The table below lists degree of spin polarisation near the Fermi level and density of states near the Fermi level for 15 crystals of three elements, calculated with rSCAN in VASP. All structures had been relaxed with PBEsol before these calculations. The mean atomic mass is not a calculated result. It follows from the formula.

```
crystal    structure  degree of spin polarisation (%)  mean atomic mass (u)  DOS within 0.2 eV of the Fermi level (states/eV per atom)
HfCo2Sn      Heusler                            99.52                103.77                                                      0.181
Al2CoIr       P4/mmm                            39.89                 76.28                                                      0.201
ZrRu2N3       I4/mmm                            48.99                 55.90                                                      0.316
GdPtSn2       P4/mmm                             9.26                147.44                                                      0.510
Mn3Co3Sn2      P-4m2                            16.09                 72.38                                                      0.531
MnFe2Ni3      P4/mmm                            42.25                 57.12                                                      0.545
SrFePt          Imma                            54.07                112.85                                                      0.551
CrFeSi2         P2_1                            43.46                 41.00                                                      0.558
VPtSi       P6_3/mmc                            40.59                 91.37                                                      0.594
Ni2ReSi      Heusler                             9.39                 82.92                                                      0.744
K3CoF6         Fm-3m                           100.00                 29.02                                                      0.758
VCo2Sn       Heusler                            99.99                 71.88                                                      0.810
CoNiPt2          R3m                            62.21                126.95                                                      0.962
FePd2Ir      Heusler                            12.26                115.23                                                      1.252
PrCdHg2      Heusler                            84.25                163.62                                                      1.970
```

Values of degree of spin polarisation near the Fermi level range from 9.26 % for GdPtSn2 to 100.00 % for K3CoF6. Degree of spin polarisation near the Fermi level does not follow density of states near the Fermi level in any clear way across this table. Of the crystals, 6 contain cobalt. Their degree of spin polarisation near the Fermi level averages 69.62 %, against 38.28 % for the remainder. The density of states near the Fermi level of Ni2ReSi is 0.744 states/eV per atom, close to 0.758 states/eV per atom for K3CoF6. Their degree of spin polarisation near the Fermi level values, 9.39 % and 100.00 %, are clearly apart.